Here we have 10 crystals that contain mercury, and the table gives their formation energy, band gap and mean nearest-neighbour distance as we calculate them with revPBE+D3(BJ) in SIESTA 5.4.2. We work out the mean atomic mass from the formula, so it isn't a result of the calculations.

| crystal | structure | formation energy (eV/atom) | band gap (eV) | mean nearest-neighbour distance (Å) | mean atomic mass (u) |
|---|---|---|---|---|---|
| CdHg2Te3 | Imm2 | -0.1221 | 0.00 | 2.8216 | 149.40 |
| ZnHg4Te4Se | R3m | -0.1145 | 0.00 | 2.7330 | 145.71 |
| MgHg4Te4Se | R3m | -0.2256 | 0.00 | 2.7675 | 141.60 |
| BeHg4Te4Se | R3m | -0.0404 | 0.00 | 2.6675 | 140.07 |
| CdHg4Te4Se | R3m | -0.1248 | 0.00 | 2.7798 | 150.41 |
| Cd5HgTeSe2S3 | Pm | -0.4933 | 0.39 | 2.5734 | 95.36 |
| Cd5HgTe2SeS3 | Pm | -0.4452 | 0.42 | 2.5856 | 99.42 |
| Cd5HgTe3S3 | Pm | -0.4005 | 0.48 | 2.6038 | 103.47 |
| Cd5HgSe3S3 | Pm | -0.5398 | 0.74 | 2.5625 | 91.31 |
| Ag2HgI4 | I-4 | -0.5108 | 1.45 | 2.8548 | 131.99 |

Of all these crystals, Cd5HgSe3S3 shows the smallest mean nearest-neighbour distance at 2.5625 Å, while Ag2HgI4 reaches 2.8548 Å, the largest mean nearest-neighbour distance here. The table shows a clear tendency. Crystals whose mean nearest-neighbour distance is larger mostly have a mean atomic mass that is higher too. Ag2HgI4 breaks this: its mean nearest-neighbour distance is 2.8548 Å against 2.7330 Å for ZnHg4Te4Se, so it has the larger mean nearest-neighbour distance, yet its mean atomic mass of 131.99 u is lower than the 145.71 u of ZnHg4Te4Se.